For 15 crystals of three elements, the elastic constant C12, density, elastic constant C44 and shear modulus were calculated with PBEsol using the unnamed code, and the results are collected in the table below.

```json
[
  {"crystal": "CsSnBr3", "structure": "cubic perovskite", "C12 (GPa)": 7.4, "density (g/cm³)": 4.285, "C44 (GPa)": 5, "shear modulus (GPa)": 9.36},
  {"crystal": "NaZnAs", "structure": "P4/nmm", "C12 (GPa)": 15.2, "density (g/cm³)": 4.534, "C44 (GPa)": 21, "shear modulus (GPa)": 23.56},
  {"crystal": "InAlSb2", "structure": "P3m1", "C12 (GPa)": 33.9, "density (g/cm³)": 5.030, "C44 (GPa)": 19, "shear modulus (GPa)": 23.99},
  {"crystal": "ZrTiGe", "structure": "R3m", "C12 (GPa)": 92.9, "density (g/cm³)": 5.972, "C44 (GPa)": 75, "shear modulus (GPa)": 32.61},
  {"crystal": "Ga6SbAs5", "structure": "P3m1", "C12 (GPa)": 41.1, "density (g/cm³)": 5.353, "C44 (GPa)": 35, "shear modulus (GPa)": 38.52},
  {"crystal": "ScPd7As2", "structure": "I4/mmm", "C12 (GPa)": 133.8, "density (g/cm³)": 9.792, "C44 (GPa)": 68, "shear modulus (GPa)": 48.66},
  {"crystal": "Ni2CuSn3", "structure": "R-3c", "C12 (GPa)": 101.0, "density (g/cm³)": 8.651, "C44 (GPa)": 79, "shear modulus (GPa)": 48.77},
  {"crystal": "NbCu2Ir", "structure": "P4/mmm", "C12 (GPa)": 232.5, "density (g/cm³)": 12.485, "C44 (GPa)": 81, "shear modulus (GPa)": 52.58},
  {"crystal": "Fe4Co3Pt", "structure": "Im-3m", "C12 (GPa)": 213.6, "density (g/cm³)": 10.512, "C44 (GPa)": 142, "shear modulus (GPa)": 56.29},
  {"crystal": "LiBiO3", "structure": "R-3c", "C12 (GPa)": 75.1, "density (g/cm³)": 7.337, "C44 (GPa)": 80, "shear modulus (GPa)": 64.95},
  {"crystal": "TaAlN", "structure": "P4/nmm", "C12 (GPa)": 129.4, "density (g/cm³)": 9.455, "C44 (GPa)": 21, "shear modulus (GPa)": 65.25},
  {"crystal": "Zr2RuC", "structure": "P6_3/mmc", "C12 (GPa)": 102.0, "density (g/cm³)": 8.079, "C44 (GPa)": 61, "shear modulus (GPa)": 81.85},
  {"crystal": "Be2PtRu", "structure": "P4/mmm", "C12 (GPa)": 180.2, "density (g/cm³)": 12.080, "C44 (GPa)": 112, "shear modulus (GPa)": 114.63},
  {"crystal": "Ti2SiN", "structure": "R3m", "C12 (GPa)": 108.4, "density (g/cm³)": 4.759, "C44 (GPa)": 149, "shear modulus (GPa)": 124.28},
  {"crystal": "ZrCr2N3", "structure": "I4/mmm", "C12 (GPa)": 152.8, "density (g/cm³)": 6.635, "C44 (GPa)": 119, "shear modulus (GPa)": 154.97}
]
```

The density and the elastic constant C12 broadly move together. A crystal with a higher density will usually have a higher elastic constant C12, though not always. Compare LiBiO3 with Ti2SiN: LiBiO3 has the higher density (7.337 g/cm³ against 4.759 g/cm³) but the lower elastic constant C12 (75.1 GPa against 108.4 GPa). A further exception is Ni2CuSn3 compared with ZrCr2N3: Ni2CuSn3 has the higher density (8.651 g/cm³ against 6.635 g/cm³), yet its elastic constant C12 is lower (101.0 GPa against 152.8 GPa). Of the crystals in the table, NbCu2Ir has the highest density (12.485 g/cm³) and CsSnBr3 the lowest density (4.285 g/cm³).